### Results for point defects in crystals that contain yttrium: maximum shift of a host atom and defect formation energy

The table below lists the maximum shift of a host atom and defect formation energy of 11 point defects in crystals that contain yttrium, which I calculated with PET-OMat-S in UPET 0.3.1.

```
crystal	crystal structure	defect	max. shift of a host atom (Å)	defect formation energy (eV)
YZr2Hf	P3m1	Zr vacancy (site 2 of 6), cell of 47 atoms	0.152	2.29
Y4Sn3	I-43d	Sn-on-Y antisite, cell of 28 atoms	0.120	3.55
Y2TaNbO8	P2	Y vacancy (site 1 of 2), cell of 23 atoms	0.299	14.19
YPt3	Cu3Au type	Pt vacancy, cell of 31 atoms	0.083	1.56
NaYS2	R-3m	S interstitial, cell of 29 atoms	1.073	1.54
EuY2Se4	I-42d	Se vacancy, cell of 27 atoms	0.360	3.56
YScO3	R3c	Y-on-Sc antisite, cell of 30 atoms	0.137	0.23
YScN2	P4/mmm	Y vacancy, cell of 31 atoms	0.119	8.66
YMo4N5	P4/mmm	Mo vacancy, cell of 29 atoms	0.290	0.86
YNbBe2Si2	P-3m1	B interstitial, +2% biaxial strain in the (0001) plane, cell of 25 atoms	0.265	1.53
YAl2InN4	P-42m	Al-on-Y antisite, cell of 32 atoms	0.253	-0.19
```

The defect formation energy ranged from -0.19 eV for the Al-on-Y antisite in YAl2InN4 up to 14.19 eV for the Y vacancy in Y2TaNbO8. Across these crystals, knowing the maximum shift of a host atom told little about the defect formation energy. The energies refer to neutral defects, with the pure elements as the source and sink of atoms.